Films with (110) faces that contain phosphorus: electron affinity, band gap and ionisation energy

We report the electron affinity, band gap and ionisation energy of 11 films with (110) faces that contain phosphorus, calculated at the HSE06 level with VASP. All structures had previously been relaxed at the PBEsol level.

| crystal | crystal structure | film | electron affinity (eV) | band gap (eV) | ionisation energy (eV) |
|---|---|---|---|---|---|
| Ga2PN(110) | – | 8 Å, N at the surface | 4.726 | 0.8 | 5.5 |
| AlP(110) | zinc blende | 11.6 Å | 4.302 | 1.9 | 6.2 |
| Al3Sb2P(110) | – | 13 Å, P at the surface | 4.112 | 1.2 | 5.3 |
| Al2AsP(110) | – | 8 Å, P at the surface | 4.092 | 1.9 | 6.0 |
| GaP(110) | – | 8 Å, P at the surface | 3.922 | 1.9 | 5.8 |
| Ga2AsP(110) | – | 8 Å, As at the surface | 3.782 | 1.6 | 5.4 |
| Ga2SbP(110) | – | 8 Å, Sb at the surface | 3.712 | 0.7 | 4.4 |
| InP(110) | – | 8 Å, P at the surface | 3.660 | 2.0 | 5.6 |
| Ti2Rh2AsP(110) | – | 8 Å, P at the surface | 3.612 | 0.6 | 4.2 |
| YInP2(110) | – | 8 Å, Y at the surface | 3.592 | 1.1 | 4.7 |
| SrCaPBr(110) | P4/mmm | 9.2 Å | 2.373 | 1.3 | 3.7 |

Where the band gap is larger, the ionisation energy is usually higher too. This does not hold for SrCaPBr(110) and Ga2PN(110): SrCaPBr(110) has the larger band gap (1.3 eV against 0.8 eV), but its ionisation energy is lower (3.7 eV against 5.5 eV).